This table gives computed maximum atomic spin moment and maximum gap near the Fermi level for 15 point defects in crystals that contain titanium. The calculations used r2SCAN+D3(BJ)-ATM as implemented in the unnamed code. The geometries come from an earlier relaxation with r2SCAN.

```
crystal     crystal structure                                             defect  max. spin moment of an atom (μB)  max. gap near the Fermi level (eV)
BaSrZrTiO6              F-43m                Zr-on-Ba antisite, cell of 40 atoms                              0.90                                 2.8
Y2Ti2O7                 Fd-3m                       Ti vacancy, cell of 43 atoms                              0.86                                 1.8
ZrHf2TiO8                 I-4                       Ti vacancy, cell of 47 atoms                              0.75                                 2.2
La2Ti2O7               Cmc2_1                          V-doped, cell of 44 atoms                              0.68                                 1.8
Sr2ZrTiO6                I4/m                       Zr vacancy, cell of 39 atoms                              0.63                                 2.2
Mg4HfTiO8                C2/m  Ti-on-Mg antisite (4-fold site), cell of 28 atoms                              0.59                                 3.1
CaTiGeO5                 C2/c                         Ta-doped, cell of 32 atoms                              0.37                                 3.3
MgTiO3                      –         Mg-on-Ti antisite, sheet, cell of 30 atoms                              0.30                                 3.2
Ba2SrTi3O9                 Pm         Ba vacancy (site 1 of 2), cell of 29 atoms                              0.24                                 2.3
TiO2                   P3_121                          F-doped, cell of 27 atoms                              0.21                                 3.8
Zr2HfTiO8                  P2                          F-doped, cell of 48 atoms                              0.21                                 3.3
Sr2Ti3O8                 C2/m                         Sc-doped, cell of 26 atoms                              0.20                                 3.1
Ti2ZnCdO6                  R3                       Zn vacancy, cell of 39 atoms                              0.14                                 3.5
ZrHfTi2O8                Cmm2                         Bi-doped, cell of 48 atoms                              0.12                                 1.4
TiSiC2                   P3m1                          P-doped, cell of 48 atoms                              0.11                                 0.7
```

The maximum gap near the Fermi level and the maximum atomic spin moment show no clear relation in this table. The maximum gap near the Fermi level reaches its maximum of 3.8 eV for F-doped TiO2. Its minimum, 0.7 eV, belongs to P-doped TiSiC2.